# Comparing band gap and maximum atomic spin moment across crystals that contain oxygen

Below are 8 crystals that contain oxygen. Their band gap and maximum atomic spin moment come from calculations with HSE06, run in the unnamed plane-wave code. These results rest on structures relaxed with r2SCAN, which is another method than the one used here.

| crystal | structure | band gap (eV) | max. spin moment of an atom (μB) |
|---|---|---|---|
| MnO2 | P4_2nm | 2.29 | 2.5 |
| HfTi2NbO8 | Cmmm | 0.00 | 0.3 |
| NbNiO4 | P2/c | 1.61 | 0.9 |
| TaCrO4 | I4_1md | 3.75 | 2.5 |
| HfTiMo2O8 | P2/m | 0.00 | 1.1 |
| ZrNiO3 | R-3 | 4.68 | 1.8 |
| FeSbO4 | Cmmm | 3.20 | 4.1 |
| MgCd2NiO4 | P3m1 | 0.00 | 1.6 |

Most crystals with a larger band gap also have a larger maximum atomic spin moment. This is a tendency, not a strict rule. Not every pair fits. Compare NbNiO4 (band gap 1.61 eV, maximum atomic spin moment 0.9 μB) with MgCd2NiO4 (band gap 0.00 eV, maximum atomic spin moment 1.6 μB). The band gap is larger for NbNiO4, and yet the maximum atomic spin moment is smaller.